Computed transverse speed of sound, Poisson's ratio, elastic constant C12 and lattice parameter a for crystals with the antifluorite structure

Using SIESTA at the vdW-DF-cx level, I obtained the transverse speed of sound, Poisson's ratio, elastic constant C12 and lattice parameter a of 7 crystals with the antifluorite structure, as listed below.

| crystal | transverse speed of sound (km/s) | Poisson's ratio | C12 (GPa) | a (Å) |
|---|---|---|---|---|
| Mg2Si | 4.87 | 0.1876 | 27.3 | 6.3911 |
| Mg2Ge | 3.79 | 0.1739 | 22.1 | 6.4311 |
| Rh2P | 3.08 | 0.3347 | 116.7 | 5.5191 |
| Mg2Sn | 2.89 | 0.2208 | 25.7 | 6.8024 |
| Mg2Pb | 2.22 | 0.2436 | 27.2 | 6.8920 |
| Rh2Sb | 2.15 | 0.3722 | 128.6 | 6.0345 |
| Rh2Bi | 1.57 | 0.4021 | 118.1 | 6.2033 |

Crystals with a larger lattice parameter a mostly have a lower elastic constant C12. I note an exception in Mg2Pb and Mg2Ge: Mg2Pb has the larger lattice parameter a (6.8920 Å, against 6.4311 Å for Mg2Ge), while its elastic constant C12 of 27.2 GPa is higher than the 22.1 GPa of Mg2Ge. The lattice parameter a ranges from 5.5191 Å for Rh2P up to 6.8920 Å for Mg2Pb.